Computed values of density of states near the Fermi level and Fermi velocity, crystals that contain tantalum

For 16 crystals that contain tantalum, we calculated the density of states near the Fermi level and Fermi velocity with LDA, using FLEUR MaX-R8.1. The results are collected in the following table. For the geometry, we used structures that had already been relaxed with r2SCAN. No calculation is involved in the mean atomic mass. It is fixed by the formula.

| crystal | structure | mean atomic mass (u) | DOS within 0.2 eV of the Fermi level (states/eV per atom) | mean Fermi velocity (×10⁵ m/s) |
|---|---|---|---|---|
| TaAg3 | Cu3Au type | 126.1 | 1.8 | 2.157 |
| TaV | P-3m1 | 115.9 | 1.6 | 2.292 |
| TaMo3 | Cu3Au type | 117.2 | 1.6 | 3.410 |
| HfTa | P-3m1 | 179.7 | 1.5 | 3.001 |
| Ta3Nb | Cmmm | 158.9 | 1.5 | 4.443 |
| ScTa | P-3m1 | 113.0 | 1.3 | 2.150 |
| TaCo2Ru | P4/mmm | 100.0 | 1.0 | 3.193 |
| TaWSiC | R3m | 101.2 | 0.7 | 4.135 |
| TaAlNi2 | Heusler | 81.3 | 0.6 | 3.520 |
| TaPt | P4/mmm | 188.0 | 0.6 | 6.193 |
| TaAlCuPt | F-43m | 116.6 | 0.5 | 4.649 |
| TaPt2 | I4/mmm | 190.4 | 0.4 | 5.094 |
| Ta2AlC | R3m | 100.2 | 0.3 | 5.609 |
| TaB2 | P6/mmm | 67.5 | 0.3 | 8.825 |
| ZrTaC2 | P4/mmm | 74.0 | 0.3 | 7.373 |
| HfTaC2 | P4/mmm | 95.9 | 0.3 | 7.823 |

Among the entries, 4 crystals contain carbon. Their density of states near the Fermi level averages 0.4 states/eV per atom, and that of the other crystals 1.1 states/eV per atom. Crystals with a higher Fermi velocity mostly have a lower density of states near the Fermi level. TaMo3 and ScTa go against this tendency. With a Fermi velocity of 3.410 ×10⁵ m/s, TaMo3 is above ScTa (2.150 ×10⁵ m/s), while the density of states near the Fermi level of TaMo3, 1.6 states/eV per atom, is higher than that of ScTa, 1.3 states/eV per atom.